This brief records the mean nearest-neighbour distance and shear modulus calculated for 14 crystals of space group Cmm2. All values came from MACE-MPA-0 calculations run in MACE.

| crystal | mean nearest-neighbour distance (Å) | shear modulus (GPa) |
|---|---|---|
| Cu2Ag2SO | 1.9911 | 4.09 |
| AlIn3Sb2As2 | 2.6319 | 20.13 |
| Al2In2Sb3As | 2.6372 | 21.36 |
| Ti2NbMoC4 | 2.2090 | 69.58 |
| Hf2NbIrO8 | 2.0409 | 77.32 |
| SiGePb2O8 | 1.9082 | 78.92 |
| Zr2GeSnO8 | 2.0063 | 87.86 |
| Zr2HfTa5Si4 | 2.6647 | 94.27 |
| Hf2GeSnO8 | 1.9937 | 97.13 |
| Mg2Sb3AsO12 | 1.9597 | 98.11 |
| FeCo2Ni2W3 | 2.5691 | 99.66 |
| Ti2GeSnO8 | 1.9460 | 99.94 |
| Zr2Ta5NbSi4 | 2.6458 | 101.30 |
| Zr2HfSiO8 | 1.9429 | 102.54 |

The highest shear modulus in the table belonged to Zr2HfSiO8 (102.54 GPa), the lowest to Cu2Ag2SO (4.09 GPa). The shear modulus and the mean nearest-neighbour distance showed no evident connection across these crystals.